Calculated net spin moment per atom and work function of films that contain cobalt

The net spin moment per atom and work function of 11 films that contain cobalt are listed in the table below. All values were calculated at the PBEsol level with VASP 6.6.1. All calculations were performed on geometries previously relaxed with PBE.

```
crystal         crystal structure                     film  net moment per atom (μB)  work function (eV)
Cr5Co2(001)                     –  10 Å, Co at the surface                     0.391                4.46
Fe3Co2(0001)                 R-3m                   12.3 Å                     2.287                4.47
Fe3CoNiPd(010)               Amm2                    3.7 Å                     1.959                4.70
Al3CoCuRu(010)               Amm2                    4.1 Å                     0.050                4.76
Fe2CoAg(110)                 Pmmm                    8.6 Å                     1.837                4.76
Fe2CoNi(001)                 Cmcm                    8.2 Å                     2.012                4.82
CoSi(110)               CsCl type                   13.8 Å                     0.223                4.90
Al2CoRh(110)               P4/mmm                    8.3 Å                     0.055                4.94
CoPt(11-20)                     –   8 Å, Co at the surface                     1.154                4.96
Co2Ir(001)                   C2/c                   10.4 Å                     1.263                5.28
CoNiPt2(110)                 Pmmm                    8.7 Å                     0.857                5.38
```

The net spin moment per atom ranges from 0.050 μB for Al3CoCuRu(010) to 2.287 μB for Fe3Co2(0001). When the work function is compared with the net spin moment per atom, no clear pattern emerges. The mean net spin moment per atom amounts to 2.024 μB for the 4 crystals that contain iron and to 0.570 μB for the others.